Below you'll find 9 crystals that contain germanium with their volume per atom and density. These are calculated values. The method was PBE, run in the unnamed plane-wave code. Mean atomic mass needs no calculation here. The formula alone gives it.

| crystal | structure | mean atomic mass (u) | volume per atom (Å³) | density (g/cm³) |
|---|---|---|---|---|
| Cs2Ge | P-3m1 | 112.8 | 65.13 | 2.9 |
| Si5GeC6 | C222 | 23.8 | 10.77 | 3.7 |
| Sc2GeTe2 | P-6m2 | 83.5 | 37.81 | 3.7 |
| SiGe3 | I-42d | 61.5 | 22.86 | 4.5 |
| Mg2GeN3 | P-3m1 | 27.2 | 10.06 | 4.5 |
| Ge5As | R-3m | 73.0 | 22.27 | 5.4 |
| GeSn | rock salt | 95.7 | 24.42 | 6.5 |
| Fe3CoGe4 | R3 | 64.6 | 12.64 | 8.5 |
| WGe2 | Fm-3m | 109.7 | 19.17 | 9.5 |

Crystals with a larger volume per atom mostly have a higher mean atomic mass as well. It is a tendency, not a strict rule. Compare Sc2GeTe2 with WGe2. Sc2GeTe2 has the larger volume per atom of the two, 37.81 Å³ against 19.17 Å³. Its mean atomic mass is still lower, 83.5 u against 109.7 u. The largest volume per atom belongs to Cs2Ge, with 65.13 Å³. The smallest belongs to Mg2GeN3, with 10.06 Å³.